# Distance to the site's neighbours and density of states near the Fermi level in mercury-doped crystals

Calculated with PBE in GPAW: distance to the site's neighbours and density of states near the Fermi level of 7 mercury-doped crystals.

| crystal | crystal structure | defect | mean distance to neighbours (Å) | DOS within 0.4 eV of the Fermi level (states/eV per atom) |
|---|---|---|---|---|
| InH2F | P4/mmm | Hg-doped, cell of 32 atoms | 1.808 | 0.06 |
| InBP2 | R3m | Hg-doped, cell of 28 atoms | 2.488 | 0.15 |
| AlInBAs3 | P3m1 | Hg-doped, cell of 24 atoms | 2.607 | 0.11 |
| Cu3Au | Cu3Au type | Hg-doped, cell of 32 atoms | 2.717 | 0.31 |
| Ga | Cmce | Hg-doped, cell of 32 atoms | 2.819 | 0.25 |
| TaNbAl6 | P4/mmm | Hg-doped, cell of 32 atoms | 2.886 | 0.20 |
| Ta2Ga3 | P4/m | Hg-doped, cell of 30 atoms | 2.933 | 0.44 |

2.933 Å for Hg-doped Ta2Ga3 is the largest distance to the site's neighbours listed. The smallest is 1.808 Å, for Hg-doped InH2F. Mostly, the density of states near the Fermi level is higher in crystals whose distance to the site's neighbours is larger.

Hg-doped TaNbAl6 and Hg-doped Cu3Au go against this. Hg-doped TaNbAl6 has the larger distance to the site's neighbours (2.886 Å against 2.717 Å), yet its density of states near the Fermi level is lower: 0.20 states/eV per atom against 0.31 states/eV per atom. Averaged over the 3 crystals that contain indium, the distance to the site's neighbours comes to 2.301 Å. Over the others it comes to 2.839 Å.